Results for crystals that contain zinc: band gaps

In this table you will find 7 crystals that contain zinc. I computed their band gaps with RPBE, running the unnamed code. One column differs from the others: the mean atomic mass is given by the formula, not by the calculations.

```
crystal         structure  mean atomic mass (u)  band gap (eV)
KZnF3    cubic perovskite                 32.29            4.0
ZnAl2O4            spinel                 26.19            3.8
ZnF2               rutile                 34.46            3.8
ZnS                P6_3mc                 48.72            2.0
ZnTe          zinc blende                 96.49            1.0
ZnO              wurtzite                 40.69            0.8
CuZn            CsCl type                 64.46            0.0
```

Where the mean atomic mass is higher, the band gap is mostly smaller. Compare KZnF3 and ZnAl2O4. The mean atomic mass is 32.29 u for KZnF3 and 26.19 u for ZnAl2O4, the band gap 4.0 eV and 3.8 eV. Here the crystal with the higher mean atomic mass has the larger band gap, contrary to the trend. At one end of the range in band gap stands KZnF3 with 4.0 eV, at the other CuZn with 0.0 eV.

With RPBE, calculated band gaps tend to come out smaller than measured ones.